Below are 7 films with (010) faces. For each, the ionisation energy, band gap and mean nearest-neighbour distance were calculated. The calculations used LDA in Quantum ESPRESSO.

| crystal | crystal structure | film | ionisation energy (eV) | band gap (eV) | mean nearest-neighbour distance (Å) |
|---|---|---|---|---|---|
| ZrPbS3(010) | Pnma | 5.6 Å | 5.662 | 1.44 | 2.4662 |
| Ga3AlN4(010) | Cm | 4.7 Å | 5.767 | 1.51 | 1.8348 |
| ZrTiO4(010) | Pc | 14.8 Å | 7.522 | 2.70 | 1.9007 |
| LaYSc2O6(010) | Cm | 3.4 Å | 5.456 | 2.87 | 2.0023 |
| ZrHfO4(010) | Pc | 10.0 Å | 7.382 | 3.48 | 2.0428 |
| TiO2(010) | Pnma | 3.7 Å | 8.142 | 3.52 | 1.8001 |
| HfTiO4(010) | Pc | 9.8 Å | 8.007 | 3.65 | 1.8829 |

The ionisation energy is highest for TiO2(010) and lowest for LaYSc2O6(010). The values are 8.142 eV and 5.456 eV. The ionisation energy tends to follow the band gap. It is mostly higher where the band gap is larger. LaYSc2O6(010) is an exception. Its band gap is larger than that of Ga3AlN4(010), 2.87 eV against 1.51 eV. Yet its ionisation energy is lower, 5.456 eV against 5.767 eV. Of the crystals listed, 3 contain titanium. Their ionisation energy averages 7.890 eV, against 6.067 eV for the others.